Computed layer spacing and mean nearest-neighbour distance for sheets that contain selenium

We calculate layer spacing and mean nearest-neighbour distance for 15 sheets that contain selenium with PBE+D3(BJ), running the unnamed code, and list the results below.

```
crystal,form,layer spacing (Å),mean nearest-neighbour distance (Å)
PtSeS,5 layers,4.7569,2.4497
TaNbWSe4S2,2 layers,6.2299,2.4912
W2SeS3,4 layers,6.1744,2.4274
PtTeSe,4 layers,4.9623,2.6062
HfPt2Se6,2 layers,5.5979,2.5407
W2MoSeS5,2 layers,6.1185,2.4170
Ga3In3Te4Se2,2 layers,7.4203,2.6280
Sn4Se7S,2 layers,5.9855,2.6904
MoSeS,2 layers,6.2364,2.4407
Zr3HfSe8,2 layers,6.0584,2.6786
Zr3TiSe8,2 layers,7.7031,2.5606
NbSnSe2S2,3 layers,5.8108,2.5274
HfTiSe2S2,2 layers,5.8832,2.5011
Hg3AsSe3SI,3 layers,4.8627,2.5264
PtSnSe4,2 layers,5.5027,2.5600
```

For this set, knowing the layer spacing tells us little about the mean nearest-neighbour distance. Averaged over the 4 crystals that contain platinum, the layer spacing is 5.2050 Å, against 6.2257 Å for the rest.